**Entropy at 298 K, heat capacity at 300 K, Grüneisen parameter and Young's modulus of crystals of space group P4/mmm that contain sulfur**

For 11 crystals of space group P4/mmm that contain sulfur, we compute the entropy at 298 K, heat capacity at 300 K, Grüneisen parameter and Young's modulus with PET-OMAD-S, using UPET 0.3.1, and collect the results in the table below.

| crystal | entropy at 298 K (J/(K·mol of atoms)) | isobaric heat capacity at 300 K (J/(K·mol of atoms)) | Grüneisen parameter at 300 K | Young's modulus (GPa) |
|---|---|---|---|---|
| LaPbS2 | 41 | 24.80 | 2.42 | 53.64 |
| Ba2TeS | 48 | 25.56 | 2.26 | 50.31 |
| RbCu4S3 | 40 | 25.12 | 2.14 | 49.58 |
| La2PS | 36 | 24.33 | 2.13 | 70.32 |
| YPbS2 | 38 | 24.35 | 1.94 | 65.48 |
| CaMgS2 | 29 | 23.65 | 1.88 | 108.57 |
| Mg2SeS | 30 | 23.86 | 1.85 | 114.81 |
| Ba2SeS | 44 | 24.91 | 1.66 | 55.99 |
| Y2SeS | 33 | 23.75 | 1.62 | 90.38 |
| Na4SeS | 35 | 24.62 | 1.35 | 37.80 |
| Y2PS | 28 | 23.00 | 1.26 | 133.39 |

- Of all the crystals here, LaPbS2 shows the largest Grüneisen parameter, at 2.42, while Y2PS shows the smallest Grüneisen parameter, at 1.26.
- Crystals with a larger Grüneisen parameter tend to have a higher entropy at 298 K as well.
- La2PS does not follow this trend. Its Grüneisen parameter is larger than that of Ba2SeS (2.13 against 1.66), but its entropy at 298 K is lower (36 J/(K·mol of atoms) against 44 J/(K·mol of atoms)).
- For the Grüneisen parameter, we find a mean of 1.62 among the 4 crystals that contain selenium and a mean of 2.00 among the others.